### Calculated outward shift of the neighbours and maximum shift of a host atom of point defects in crystals that contain oxygen

This table contains 8 point defects in crystals that contain oxygen and their outward shift of the neighbours and maximum shift of a host atom, each calculated with r2SCAN in VASP.

| crystal | crystal structure | defect | mean outward shift of neighbours (Å) | max. shift of a host atom (Å) |
|---|---|---|---|---|
| ScAsO4 | I4_1/amd | As vacancy, cell of 35 atoms | -0.46 | 1.7 |
| WO3 | Cmcm | W vacancy, cell of 31 atoms | -0.17 | 0.8 |
| SiGe3O8 | Immm | O vacancy (site 2 of 3), cell of 35 atoms | -0.17 | 0.6 |
| Si2GeO6 | C2 | Ge vacancy, cell of 35 atoms | -0.03 | 0.4 |
| ZnSnO3 | R32 | Zn vacancy, cell of 39 atoms | 0.14 | 0.2 |
| ScAl2GaO6 | R3 | O vacancy (site 1 of 2), cell of 39 atoms | -0.05 | 0.2 |
| MgMnO2 | P2_1/m | Mn-on-Mg antisite (site 2 of 2), cell of 32 atoms | 0.06 | 0.1 |
| Mg2ZnO3 | P2/m | Zn-on-Mg antisite (site 3 of 3), cell of 48 atoms | 0.03 | 0.0 |

The maximum shift of a host atom is mostly smaller where the outward shift of the neighbours is larger, though not in every case. The tendency does not hold for the Zn vacancy in ZnSnO3 and the Zn-on-Mg antisite in Mg2ZnO3. Although the Zn vacancy in ZnSnO3 has the larger outward shift of the neighbours, 0.14 Å compared with 0.03 Å, its maximum shift of a host atom of 0.2 Å is larger than the 0.0 Å of the Zn-on-Mg antisite in Mg2ZnO3.